Below are surface energy and mean nearest-neighbour distance for 10 films that contain nickel. All numbers come from LDA calculations run in Quantum ESPRESSO.

| crystal | crystal structure | film | surface energy (J/m²) | mean nearest-neighbour distance (Å) |
|---|---|---|---|---|
| Y2Ni2SiTe(11-20) | R3m | 4.3 Å | 1.38 | 2.40 |
| InNi4Sb(11-20) | P-6m2 | 6.3 Å | 1.42 | 2.49 |
| TiNi(001) | Cmcm | 4.6 Å | 2.08 | 2.46 |
| TaAl2Ni(100) | I-4m2 | 5.6 Å | 2.23 | 2.57 |
| NiPd(11-20) | R-3m | 6.6 Å | 2.30 | 2.46 |
| MnCoNi2(110) | Pmmm | 3.9 Å | 2.65 | 2.36 |
| TiNiGe(100) | Pnma | 9.2 Å | 2.69 | 2.33 |
| Ni3Mo(100) | Pmmn | 8.3 Å | 2.77 | 2.43 |
| NiMo2B2(010) | Immm | 4.5 Å | 3.44 | 1.96 |
| FeNiB2(010) | Amm2 | 7.0 Å | 3.57 | 1.91 |

Between FeNiB2(010) (1.91 Å) and TaAl2Ni(100) (2.57 Å) lies the whole spread of mean nearest-neighbour distance in this table. In general, the surface energy falls as the mean nearest-neighbour distance rises, with a few departures. TaAl2Ni(100) and Y2Ni2SiTe(11-20) go against this: TaAl2Ni(100) has the larger mean nearest-neighbour distance (2.57 Å against 2.40 Å), yet its surface energy is higher, 2.23 J/m² against 1.38 J/m². Ni3Mo(100) is a further exception: its mean nearest-neighbour distance of 2.43 Å is larger than the 2.36 Å of MnCoNi2(110), yet its surface energy, 2.77 J/m², is higher than that of MnCoNi2(110) (2.65 J/m²).